**Mean nearest-neighbour distance and electron affinity of films that contain germanium**

The mean nearest-neighbour distance and electron affinity shown here for 12 films that contain germanium were obtained by calculation, with PBE as the method and Quantum ESPRESSO 7.5 as the program.

\begin{tabular}{lrrrr}
\hline
crystal & crystal structure & film & mean nearest-neighbour distance (Å) & electron affinity (eV) \\
\hline
CsGeCl3(11-20) & R3m & 3.9 Å & 2.599 & 2.4 \\
LiGeBO4(100) & I-4 & 4.6 Å & 1.540 & 3.1 \\
HfGeN2O(010) & Cc & 6.2 Å & 1.830 & 3.2 \\
GePb3C2(11-20) & P3m1 & 8.0 Å & 2.323 & 4.1 \\
Si4GeC3(010) & Cm & 8.1 Å & 1.924 & 4.2 \\
SiGeO4(001) & P2\_1/c & 9.4 Å & 1.735 & 4.5 \\
HgGeAsN(11-20) & P3m1 & 5.8 Å & 2.058 & 4.7 \\
Ge3N4(0001) & P6\_3/m & 7.8 Å & 1.813 & 5.2 \\
GeO2(0001) & P3\_221 & 5.8 Å & 1.712 & 6.1 \\
GeSnO4(010) & P2\_1/c & 7.0 Å & 1.904 & 6.4 \\
TiGeO4(010) & Cmmm & 16.3 Å & 1.896 & 6.5 \\
GePbO4(010) & Cmmm & 13.7 Å & 1.981 & 7.3 \\
\hline
\end{tabular}

Knowing the mean nearest-neighbour distance of a crystal in this table tells us little about its electron affinity. No crystal in the table exceeds GePbO4(010) in electron affinity, which reaches 7.3 eV there, and none falls below CsGeCl3(11-20), at 2.4 eV. Compare Si4GeC3(010) with TiGeO4(010). The mean nearest-neighbour distance is almost equal (1.924 Å against 1.896 Å), while the electron affinity is 4.2 eV for the one and 6.5 eV for the other.